**The distance to the site's neighbours and substitution energy of titanium-doped crystals from calculation**

I ran PBEsol calculations in GPAW for 15 titanium-doped crystals, and the table gives their distance to the site's neighbours and substitution energy.

```
crystal,crystal structure,defect,mean distance to neighbours (Å),substitution energy (eV)
YScGaAu,P-43m,"Ti-doped, cell of 32 atoms",2.75,0.82
Hf3Ge2,P4/mbm,"Ti-doped, cell of 30 atoms",2.73,0.17
InCuF4,C2/m,"Ti-doped, cell of 30 atoms",1.94,-3.16
ZrC,rock salt,"Ti-doped, cell of 32 atoms",2.27,0.59
LiGaTe2,R3m,"Ti-doped, cell of 28 atoms",2.66,-0.14
MoGe2,I4/mmm,"Ti-doped, +1% biaxial strain in the (001) plane, cell of 27 atoms",2.73,-0.51
GeBi2Te4,–,"Ti-doped, sheet, cell of 28 atoms",2.82,-0.71
ZrPtGe,half-Heusler,"Ti-doped, cell of 24 atoms",2.58,0.56
Bi3SbTe3Se3,–,"Ti-doped, sheet, cell of 20 atoms",2.73,-1.13
BiSb3Se6,–,"Ti-doped, sheet, cell of 20 atoms",2.62,-1.80
TaB2,P6/mmm,"Ti-doped, cell of 24 atoms",2.40,-1.50
ZrV2,cubic Laves,"Ti-doped, cell of 24 atoms",2.99,0.16
HfNbAlC,P-3m1,"Ti-doped, cell of 32 atoms",2.12,-0.04
NbAlRu2,Heusler,"Ti-doped, cell of 32 atoms",2.64,-0.65
MoC,P6_3/mmc,"Ti-doped, cell of 32 atoms",2.20,0.41
```

Knowing the substitution energy of a crystal in this set says little about its distance to the site's neighbours. Of the crystals in the table, Ti-doped YScGaAu has the highest substitution energy, at 0.82 eV, and Ti-doped InCuF4 has the lowest substitution energy, at -3.16 eV.

I treat the defects as neutral and give their energies for atoms exchanged with the pure elements.